Table of band gap and effective electron mass for crystals that contain oxygen

Here you find 13 crystals that contain oxygen. For each of them, the band gap and effective electron mass were calculated with RPBE in SIESTA 5.4.2, and the table shows the results. Note the two steps: the structures were relaxed with PBEsol, and the properties were calculated afterwards with a different method.

| crystal | band gap (eV) | electron mass (mₑ) |
|---|---|---|
| Si3GeO8 (C2) | 4.8 | 0.863 |
| LaScO3 (P2_1/m) | 4.2 | 0.854 |
| LaYTa2O8 (C2) | 4.1 | 1.380 |
| SrHfO3 (P6_3/mmc) | 3.8 | 0.590 |
| ScAl2GaO6 (Cm) | 3.7 | 0.475 |
| ZrHfTi2O8 (Pm) | 3.3 | 1.017 |
| CaSnO3 (R-3) | 3.3 | 0.400 |
| Sc2Ga3In3O12 (R3) | 2.7 | 0.291 |
| MgGaInO4 (R3m) | 2.3 | 0.259 |
| ZnSnO3 (R-3) | 1.7 | 0.204 |
| Na6S5O (P31m) | 1.0 | 0.368 |
| GaInCdO4 (R3m) | 0.9 | 0.171 |
| WO3 (P6/mmm) | 0.6 | 0.250 |

The band gap ranges from 0.6 eV for WO3 to 4.8 eV for Si3GeO8. On the whole, the band gap rises with the effective electron mass: where the effective electron mass is larger, the band gap is mostly larger too.

Not every pair fits. Take ZrHfTi2O8 (effective electron mass 1.017 mₑ, band gap 3.3 eV) and SrHfO3 (effective electron mass 0.590 mₑ, band gap 3.8 eV): ZrHfTi2O8 has the larger effective electron mass, yet its band gap is smaller. Comparing LaYTa2O8 with Si3GeO8 gives another case of this kind. Of the two, LaYTa2O8 has the larger effective electron mass (1.380 mₑ, compared with 0.863 mₑ), yet its band gap (4.1 eV) is smaller than that of Si3GeO8 (4.8 eV).

Calculations of this kind do not tell us whether all of these crystals can be made. Some of them exist only on paper.